**Computed density of states near the Fermi level and mean nearest-neighbour distance, crystals of space group I4/mmm**

For 17 crystals of space group I4/mmm, the density of states near the Fermi level and mean nearest-neighbour distance below were calculated with revPBE in SIESTA.

```
crystal   DOS within 0.2 eV of the Fermi level (states/eV per atom)  mean nearest-neighbour distance (Å)
BaRu2P2                                                        0.35                               2.5732
HfAu2                                                          0.55                               2.9282
TiH2                                                           0.52                               1.9265
BaPd2As2                                                       0.46                               2.8112
Nb2W3                                                          0.53                               2.7942
Pt2Si                                                          0.26                               2.5053
W3Mo2                                                          0.51                               2.7595
BaRu2As2                                                       0.38                               2.6831
WSi2                                                           0.09                               2.6239
NaYBi                                                          0.44                               3.1864
BaIr2P2                                                        0.50                               2.5960
Hg                                                             0.25                               3.1729
HfNi2Si2                                                       0.55                               2.4091
LaCo2Ge2                                                       0.99                               2.5610
Ti2W3                                                          1.24                               2.7490
BaAl4                                                          0.26                               2.8800
BaRu2Bi2                                                       0.41                               2.9294
```

Sorting by density of states near the Fermi level does not sort the crystals by mean nearest-neighbour distance in any clear way. The density of states near the Fermi level ranges from 0.09 states/eV per atom for WSi2 to 1.24 states/eV per atom for Ti2W3. TiH2 and Nb2W3 have nearly the same density of states near the Fermi level (0.52 states/eV per atom and 0.53 states/eV per atom), but their mean nearest-neighbour distance differs clearly: 1.9265 Å against 2.7942 Å.